# Values of formation energy, mean nearest-neighbour distance and minimum direct gap obtained for crystals that contain fluorine

Calculations with LDA in CP2K 2026.2 gave the formation energy, mean nearest-neighbour distance and minimum direct gap of 12 crystals that contain fluorine, which are collected in the table below.

```
crystal,structure,formation energy (eV/atom),mean nearest-neighbour distance (Å),minimum direct gap (eV)
Na2CdCl2F2,P4/mmm,-1.99,2.4284,3.63
HgF,I4/mmm,-1.28,2.1573,2.39
BiOF,Pbcm,-1.87,2.3636,2.89
SiGeN2F2,Cmmm,-1.41,1.8443,1.92
Cs2CdCl2F2,P4/mmm,-2.24,2.5844,3.66
Al4N3F3,C2,-2.27,1.8557,3.36
K2CdCl2F2,P4/mmm,-2.21,2.4853,3.92
Pb2OF2,C2/m,-1.92,2.1879,2.69
La2I3F3,Amm2,-2.96,2.6622,2.45
Mg3CdF8,Pmmm,-3.26,2.0004,4.79
Rb2CdCl2F2,P4/mmm,-2.22,2.5243,3.82
LaH2F,P6/mmm,-1.72,2.3312,1.78
```

- The largest minimum direct gap in the table was that of Mg3CdF8 (4.79 eV), and the smallest was that of LaH2F (1.78 eV).
- The minimum direct gap and the formation energy generally moved in opposite directions: a larger minimum direct gap mostly went with a lower formation energy.
- One exception was Na2CdCl2F2, whose minimum direct gap of 3.63 eV was larger than the 2.45 eV of La2I3F3, while its formation energy, -1.99 eV/atom, was higher than that of La2I3F3, -2.96 eV/atom.
- For the 5 crystals in the table that contain cadmium, the minimum direct gap averaged 3.96 eV. The remaining crystals averaged 2.50 eV.